Take 10 crystals of space group C2/m. Their maximum instantaneous d-shell moment, band gap and maximum lasting d-shell moment were worked out with PBEsol+DMFT in w2dynamics, and that is what the table shows. The geometries used here come from an earlier relaxation with HSE06. The calculations assume a paramagnet at 600 K.

| crystal | max. instantaneous moment of a d shell (μB) | band gap (eV) | max. lasting moment of a d shell (μB) |
|---|---|---|---|
| Ba2CuP2O8 | 0.94 | 3.79 | 0.86 |
| NbAlO4 | 1.37 | 4.89 | 0.00 |
| V2Zn2O7 | 1.47 | 2.70 | 0.00 |
| Sr2ScRuO6 | 2.65 | 1.06 | 2.33 |
| Ca2ScRuO6 | 2.67 | 1.07 | 2.35 |
| Ca2LuRuO6 | 2.69 | 0.89 | 2.38 |
| Ca2YRuO6 | 2.70 | 1.24 | 2.40 |
| Co2As2O7 | 2.94 | 3.30 | 2.92 |
| MgVO2 | 2.96 | 2.73 | 2.88 |
| Mn2As2O7 | 4.88 | 3.33 | 4.87 |

If you run down the column, Mn2As2O7 has the largest maximum instantaneous d-shell moment at 4.88 μB, and Ba2CuP2O8 has the smallest at 0.94 μB. The maximum instantaneous d-shell moment and the maximum lasting d-shell moment go the same way on the whole, in that the larger the one, the larger the other, as a rule rather than without fail. Compare V2Zn2O7 with Ba2CuP2O8. The maximum instantaneous d-shell moment is larger for V2Zn2O7 (1.47 μB against 0.94 μB), but the maximum lasting d-shell moment of V2Zn2O7 is smaller (0.00 μB against 0.86 μB).